## Comparing mean nearest-neighbour distance, work function and surface energy across films with (110) faces that contain copper

In this example we look at 12 films with (110) faces that contain copper. For each of them the table gives the mean nearest-neighbour distance, work function and surface energy, all calculated with PBEsol using VASP 6.6.1.

```
crystal        crystal structure    film  mean nearest-neighbour distance (Å)  work function (eV)  surface energy (J/m²)
Cu(110)                      fcc   3.8 Å                               2.4275                4.54                  1.896
Al7Cu(110)                  Pmmm  11.4 Å                               2.7142                4.14                  0.938
TiAlCoCu(110)               P4mm   9.9 Å                               2.4370                4.33                  1.877
ZnCuO2(110)                 Pmma   5.9 Å                               1.8664                4.98                  0.364
CuAu(110)                 P4/mmm  10.0 Å                               2.6372                4.92                  1.456
Al2Cu(110)          antifluorite   4.0 Å                               2.4602                4.48                  1.391
AlCu(110)                 P4/mmm  10.0 Å                               2.5556                4.56                  1.196
YCu(110)               CsCl type   9.7 Å                               2.8009                3.26                  1.176
Al2CuIr(110)                Cmme   8.6 Å                               2.5029                4.78                  1.814
CoNi2Cu(110)                Pmm2   4.0 Å                               2.3647                5.12                  2.108
ZnNi2Cu(110)             Heusler   6.0 Å                               2.4042                4.96                  2.006
ZnCu3(110)                  Pmmm   8.4 Å                               2.5265                4.92                  1.395
```

In most cases, the crystal with the larger mean nearest-neighbour distance of a pair is also the one whose work function is smaller, so one property tends to fall as the other rises. The comparison of CuAu(110) with TiAlCoCu(110) goes against the trend. Although CuAu(110) has the larger mean nearest-neighbour distance of the two, 2.6372 Å rather than 2.4370 Å, its work function is larger: 4.92 eV against 4.33 eV. Of all the crystals listed, YCu(110) has the largest mean nearest-neighbour distance (2.8009 Å) and ZnCuO2(110) the smallest (1.8664 Å).